### Calculated densities of states near the Fermi level for crystals that contain scandium

The table lists densities of states near the Fermi level for 8 crystals that contain scandium, calculated with TPSS in VASP. Relaxation of the structures was done earlier, with PBEsol. Mean atomic mass is not a calculated result. It follows from the formula.

```
crystal             mean atomic mass (u)  DOS within 0.2 eV of the Fermi level (states/eV per atom)
Sc6GaBiC2 (P4/mmm)                    57                                                      0.498
Sc3InN (Pm-3m)                        53                                                      0.469
ScTaCO (P-6m2)                        63                                                      0.151
ScTaNO (P-6m2)                        64                                                      0.524
ScGa3B3 (R3m)                         41                                                      0.339
Sc2CuGeN4 (P-6m2)                     35                                                      0.434
CaScAgN2 (R3m)                        44                                                      0.530
Mg2Sc (P6_3/mmc)                      31                                                      1.086
```

Between mean atomic mass and density of states near the Fermi level the table shows no evident link.